For 7 crystals that contain aluminium, we calculated the minimum direct gap and effective electron mass with PBEsol+D3(BJ), using VASP, and collect the results in the following table. The crystal structures used here had been relaxed beforehand with r2SCAN.

| crystal | structure | minimum direct gap (eV) | electron mass (mₑ) |
|---|---|---|---|
| Al3InO6 | R-3 | 3.91 | 0.37 |
| AlInP2 | I-42d | 1.58 | 0.34 |
| SrAl2Se4 | Cccm | 2.96 | 0.21 |
| Al4GaP4N | Imm2 | 0.61 | 0.19 |
| GaAlAs2 | Cm | 0.84 | 0.09 |
| AlInAs2 | I-42d | 0.71 | 0.05 |
| InAlSb2 | I-42d | 0.48 | 0.03 |

Among the crystals in the table, Al3InO6 has the largest minimum direct gap (3.91 eV) and InAlSb2 has the smallest minimum direct gap (0.48 eV). In most cases, a larger minimum direct gap goes together with a larger effective electron mass. The trend does not hold for SrAl2Se4 and AlInP2. Although SrAl2Se4 has the larger minimum direct gap of the two (2.96 eV against 1.58 eV), its effective electron mass is smaller than that of AlInP2 (0.21 mₑ against 0.34 mₑ).